**Results for crystals with the rock-salt structure: Young's modulus, lattice parameter a and density**

Calculations with PBEsol, carried out in VASP, provided the Young's modulus, lattice parameter a and density of the 7 crystals with the rock-salt structure given in the table.

| crystal | Young's modulus (GPa) | a (Å) | density (g/cm³) |
|---|---|---|---|
| ZrB | 222.3 | 4.86 | 5.89 |
| NiO | 145.1 | 4.11 | 7.13 |
| EuSe | 89.0 | 5.96 | 7.24 |
| CoSe | 98.8 | 4.84 | 8.06 |
| PdO | 52.2 | 4.46 | 9.18 |
| PdTe | 62.7 | 5.51 | 9.31 |
| PtSi | 80.1 | 5.00 | 11.87 |

The densities and Young's moduli in the table are broadly anticorrelated: crystals with a higher density mostly show a lower Young's modulus. This trend is not followed by PtSi and PdO. For PtSi, the density is 11.87 g/cm³ and the Young's modulus is 80.1 GPa, while for PdO they are 9.18 g/cm³ and 52.2 GPa. Thus the density of PtSi is higher, but its Young's modulus is higher. Of the crystals listed, PtSi has the highest density (11.87 g/cm³) and ZrB the lowest density (5.89 g/cm³).